## Crystals that contain magnesium: maximum zone-centre phonon frequency without LO shift, volume per atom and density

Below are the maximum zone-centre phonon frequency without LO shift, volume per atom and density of 10 crystals that contain magnesium. They were calculated with the unnamed plane-wave code, using PBEsol.

```
crystal               max. phonon at Γ, no LO shift (cm⁻¹)  volume per atom (Å³)  density (g/cm³)
Mg2Nb2O7 (C2/m)                                        909                  13.5             3.88
MgTiCo6C2 (P4/mmm)                                     760                  10.3             7.28
MgZn3O4 (P3m1)                                         583                  11.8             5.00
Mg3ZnS4 (P-43m)                                        340                  21.7             2.55
MgZn2Hg2Te5 (I-4m2)                                    277                  31.6             6.28
SrMg2AlIn (I4mm)                                       275                  26.2             3.52
MgAg2GeSe4 (I-4)                                       274                  25.2             5.17
Mg2Sn (antifluorite)                                   215                  25.6             3.62
ErMg (CsCl type)                                       207                  27.4             5.81
Mg2Sb (antifluorite)                                   187                  26.8             3.52
```

Of all entries, the volume per atom of MgZn2Hg2Te5 was largest (31.6 Å³), and that of MgTiCo6C2 was smallest (10.3 Å³). Maximum zone-centre phonon frequency without LO shift and volume per atom tended to move in opposite directions: where the maximum zone-centre phonon frequency without LO shift was higher, the volume per atom was mostly smaller. MgZn2Hg2Te5 was an exception when compared with Mg2Sn. Its maximum zone-centre phonon frequency without LO shift was higher, 277 cm⁻¹ against 215 cm⁻¹, and yet its volume per atom was larger, 31.6 Å³ against 25.6 Å³.